# Crystals of three elements and their calculated formation energy, volume per atom, bulk modulus and density of states near the Fermi level

The formation energy, volume per atom, bulk modulus and density of states near the Fermi level of the 14 crystals of three elements in the following table are calculated values, obtained with PBE as implemented in VASP.

| crystal | structure | formation energy (eV/atom) | volume per atom (Å³) | bulk modulus (GPa) | DOS within 0.2 eV of the Fermi level (states/eV per atom) |
|---|---|---|---|---|---|
| Li2LaCd | Heusler | -0.10 | 23.4 | 32.04 | 1.17 |
| Zr4CuHg | P4/mmm | -0.15 | 21.0 | 101.33 | 0.85 |
| Pd2TeSe | P-6m2 | -0.30 | 20.4 | 104.46 | 0.55 |
| Hf2SiGe | Pmmm | -0.45 | 18.4 | 117.03 | 0.45 |
| TaMoSi2 | R-3m | 0.11 | 16.4 | 166.58 | 0.91 |
| Ti2PtMo | Heusler | -0.64 | 15.5 | 193.97 | 0.38 |
| Zr3TiN2 | Amm2 | -1.25 | 15.3 | 178.83 | 0.52 |
| AlCoAg | P3m1 | 0.06 | 14.5 | 114.49 | 0.75 |
| NbAl2Ru3 | P-3m1 | -0.64 | 14.4 | 221.22 | 0.46 |
| TaNi2Si | P4mm | -0.31 | 12.9 | 196.92 | 0.74 |
| Zn2GaNi3 | P4/mmm | -0.29 | 12.2 | 147.81 | 0.52 |
| Ta2NbC3 | P-3m1 | -0.64 | 11.2 | 316.26 | 0.31 |
| WMoN2 | Pnnm | -0.31 | 10.2 | 366.97 | 0.44 |
| CoNiB2 | Amm2 | -0.31 | 7.9 | 278.12 | 0.53 |

There is a general tendency for the bulk modulus to be lower in crystals whose volume per atom is larger. This is not without exceptions. TaMoSi2, whose volume per atom of 16.4 Å³ is larger than that of AlCoAg (14.5 Å³), has a bulk modulus of 166.58 GPa, which is higher than the 114.49 GPa of AlCoAg. A further exception concerns Ti2PtMo and Zn2GaNi3: Ti2PtMo has the larger volume per atom of the two, 15.5 Å³ against 12.2 Å³, yet its bulk modulus is higher than that of Zn2GaNi3, with 193.97 GPa compared with 147.81 GPa. Among the entries, WMoN2 has the highest bulk modulus at 366.97 GPa, while Li2LaCd has the lowest, at 32.04 GPa.

With PBE, calculated volumes are usually a little too large, so the densities are a little too low.